**Change in volume per atom and density of states near the Fermi level computed for zirconium-doped crystals that contain nitrogen**

Calculations with r2SCAN in the unnamed code were carried out for 8 zirconium-doped crystals that contain nitrogen, and the resulting change in volume per atom and density of states near the Fermi level are tabulated below.

| crystal | crystal structure | defect | change in volume (%) | DOS within 0.4 eV of the Fermi level (states/eV per atom) |
|---|---|---|---|---|
| HfN | rock salt | Zr-doped, cell of 54 atoms | 0.2 | 0.280 |
| HfTi3CN3 | R3m | Zr-doped, cell of 32 atoms | 0.2 | 0.346 |
| WMo3N4 | Cm | Zr-doped, cell of 32 atoms | 1.2 | 0.381 |
| YSc4N5 | I4/mmm | Zr-doped, cell of 50 atoms | −1.1 | 0.072 |
| HfTiN2 | Pmmn | Zr-doped, cell of 32 atoms | 1.6 | 0.319 |
| Sc4InN3 | P6_3/mmc | Zr-doped, cell of 48 atoms | 0.1 | 0.252 |
| Hf2InN | P6_3/mmc | Zr-doped, cell of 32 atoms | 0.3 | 0.337 |
| MoN | P6_3mc | Zr-doped, cell of 32 atoms | 1.3 | 0.414 |

The change in volume per atom mostly increases along with the density of states near the Fermi level. This does not hold for Zr-doped HfTi3CN3 and Zr-doped HfTiN2. The density of states near the Fermi level of Zr-doped HfTi3CN3 is higher, 0.346 states/eV per atom against 0.319 states/eV per atom, while its change in volume per atom is smaller, 0.2 % against 1.6 %. Among the crystals listed, the density of states near the Fermi level is highest for Zr-doped MoN at 0.414 states/eV per atom and lowest for Zr-doped YSc4N5 at 0.072 states/eV per atom.